The table below lists the Young's modulus, transverse speed of sound, formation energy and bulk modulus of 6 crystals of three elements, all calculated with PET-OMat-S in UPET.

```json
[
  {"crystal": "Nb3AsP2 (Cc)", "Young's modulus (GPa)": 249.32, "transverse speed of sound (km/s)": 3.790, "formation energy (eV/atom)": -0.8682, "bulk modulus (GPa)": 175.0},
  {"crystal": "Al4CuRh5 (P4/mmm)", "Young's modulus (GPa)": 245.75, "transverse speed of sound (km/s)": 3.362, "formation energy (eV/atom)": -0.8765, "bulk modulus (GPa)": 187.8},
  {"crystal": "Al4FeOs (Pmc2_1)", "Young's modulus (GPa)": 191.18, "transverse speed of sound (km/s)": 3.223, "formation energy (eV/atom)": -0.3711, "bulk modulus (GPa)": 147.1},
  {"crystal": "TaSiC2 (Pm)", "Young's modulus (GPa)": 192.55, "transverse speed of sound (km/s)": 3.038, "formation energy (eV/atom)": 0.0619, "bulk modulus (GPa)": 195.4},
  {"crystal": "Al2Ni5Pt (I4/mmm)", "Young's modulus (GPa)": 219.27, "transverse speed of sound (km/s)": 2.987, "formation energy (eV/atom)": -0.4895, "bulk modulus (GPa)": 189.5},
  {"crystal": "GeSn3C2 (P6_3mc)", "Young's modulus (GPa)": 90.26, "transverse speed of sound (km/s)": 2.392, "formation energy (eV/atom)": 0.7201, "bulk modulus (GPa)": 74.1}
]
```

Crystals with a higher Young's modulus tend to have a lower formation energy, though there are exceptions. Exceptions exist. For Nb3AsP2, the Young's modulus is 249.32 GPa and the formation energy −0.8682 eV/atom, for Al4CuRh5 they are 245.75 GPa and −0.8765 eV/atom, so the Young's modulus of Nb3AsP2 is higher while its formation energy is higher. The 3 crystals that contain aluminium have a mean formation energy of −0.5790 eV/atom. The rest average −0.0287 eV/atom. For formation energy, the extremes are GeSn3C2 (0.7201 eV/atom), with the highest value, and Al4CuRh5 (−0.8765 eV/atom), with the lowest value.